### Results for crystals of space group P6_3/mmc that contain germanium: density and volume per atom

We calculated density and volume per atom for 9 crystals of space group P6_3/mmc that contain germanium with PET-OMat-S in UPET, and the results are collected in the table below.

```
crystal,density (g/cm³),volume per atom (Å³)
TiGe,4.6,21.8
GeO2,2.7,21.2
LaCrGe3,7.0,19.3
FeGe,6.0,17.7
Pt2Ge,16.0,16.0
Pd2Ge,10.3,15.3
MnNiGe,8.2,12.6
Ni2Ge,8.9,11.8
Fe3GeC2,7.4,9.8
```

For volume per atom, the range runs from 9.8 Å³ for Fe3GeC2 up to 21.8 Å³ for TiGe. Sorting by density mostly sorts by volume per atom in reverse: crystals with a higher density generally show a smaller volume per atom. Compare Pt2Ge with Fe3GeC2: Pt2Ge has the higher density, 16.0 g/cm³ against 7.4 g/cm³, and still its volume per atom is larger, 16.0 Å³ against 9.8 Å³. The higher density of Pt2Ge comes entirely from heavier atoms. Its mean atomic mass is 154 u, against 44 u for Fe3GeC2, which more than makes up for its larger volume per atom. The volume per atom climbs steadily through Ni2Ge 11.8 Å³, Pd2Ge 15.3 Å³, Pt2Ge 16.0 Å³, as one element moves down its group.